Calculations with LDA in VASP provide the degree of spin polarisation near the Fermi level, density of states near the Fermi level and net spin moment per atom of the 10 crystals of two elements gathered in the table below.

| crystal | degree of spin polarisation (%) | DOS within 0.2 eV of the Fermi level (states/eV per atom) | net moment per atom (μB) |
|---|---|---|---|
| Fe3Co (Cmmm) | 7.0 | 1.4 | 1.97 |
| MnGa (P4/mmm) | 30.4 | 0.5 | 1.12 |
| AlFe (CsCl type) | 60.0 | 1.1 | 0.33 |
| Co3Pd (Pmm2) | 61.1 | 0.8 | 1.30 |
| CeTe (rock salt) | 68.8 | 3.7 | 0.37 |
| CoPd (R-3m) | 73.0 | 1.1 | 1.05 |
| FeB (Pnma) | 76.0 | 0.8 | 0.52 |
| CoAg (WC type) | 76.3 | 1.3 | 0.80 |
| FePt (CsCl type) | 77.6 | 1.5 | 1.63 |
| CoPd (CsCl type) | 80.8 | 1.7 | 1.06 |

No clear connection between the net spin moment per atom and the degree of spin polarisation near the Fermi level can be made out in this table. Of the crystals listed, Fe3Co has the largest net spin moment per atom, 1.97 μB, and AlFe the smallest, at 0.33 μB.